The table lists band gaps for 10 crystals that contain selenium, calculated with evGW0@PBEsol in VASP 6.6.1. These calculations use structures relaxed earlier with r2SCAN. The atomic mass column needs no calculation. Each value derives from the formula.

| crystal | structure | band gap (eV) | mean atomic mass (u) |
|---|---|---|---|
| BeSe | zinc blende | 3.661 | 44.0 |
| Mg3BeSe4 | P-43m | 4.163 | 49.7 |
| CaMg3Se4 | Cm | 4.080 | 53.6 |
| Zn2SeS | I-42d | 2.895 | 60.4 |
| Zn2AlAgSe3S | Cm | 2.505 | 66.8 |
| Ga4SiGeSe2 | I-4 | 1.530 | 67.2 |
| Ga2GeSe | I-42d | 1.198 | 72.8 |
| Cd2SeS | I-42d | 1.455 | 84.0 |
| BaWSe4 | I4_1/a | 2.205 | 106.2 |
| GaTlSe2 | I4/mcm | 1.162 | 108.0 |

Of all entries, Mg3BeSe4 has the largest band gap, 4.163 eV, and GaTlSe2 the smallest, 1.162 eV. Sorting by band gap roughly reverses the order by mean atomic mass: the larger the band gap, the lower the mean atomic mass, on the whole. Compare BaWSe4 with Ga2GeSe: the band gap of BaWSe4 is larger at 2.205 eV (against 1.198 eV), but its mean atomic mass of 106.2 u is higher than the 72.8 u of Ga2GeSe. The 3 crystals that contain gallium have a mean band gap of 1.297 eV, the rest 2.995 eV.